**Selected crystals of space group P2_1/m and their calculated densities of states near the Fermi level**

For 13 crystals of space group P2_1/m, the densities of states near the Fermi level given here were obtained from calculations with r2SCAN, performed in the unnamed code. The atomic positions and cell shapes were taken from earlier relaxations carried out with PBE. The mean atomic mass requires no calculation of the crystal, since it is fixed by the chemical formula.

| crystal | mean atomic mass (u) | DOS within 0.2 eV of the Fermi level (states/eV per atom) |
|---|---|---|
| NiPdSi2 | 55.32 | 0.31 |
| InAu2Sb | 157.63 | 0.41 |
| Nb2Se3 | 84.55 | 0.47 |
| ZrHfSi2 | 81.47 | 0.22 |
| Ni2SiGe | 54.53 | 0.30 |
| NiPtSiGe | 88.62 | 0.35 |
| NiPdSiGe | 66.46 | 0.35 |
| Ni3Te2 | 86.26 | 0.83 |
| AlAu | 111.98 | 0.22 |
| HfTiSi2 | 70.63 | 0.26 |
| PdPtSiGe | 100.55 | 0.27 |
| FeCoB2 | 34.10 | 0.47 |
| InPt2Sb | 156.69 | 0.43 |

A comparison of averages gives a mean density of states near the Fermi level of 0.29 states/eV per atom for the 7 crystals that contain silicon, against 0.47 states/eV per atom for all other entries. Within this table, the density of states near the Fermi level and the mean atomic mass show no clear relation to each other.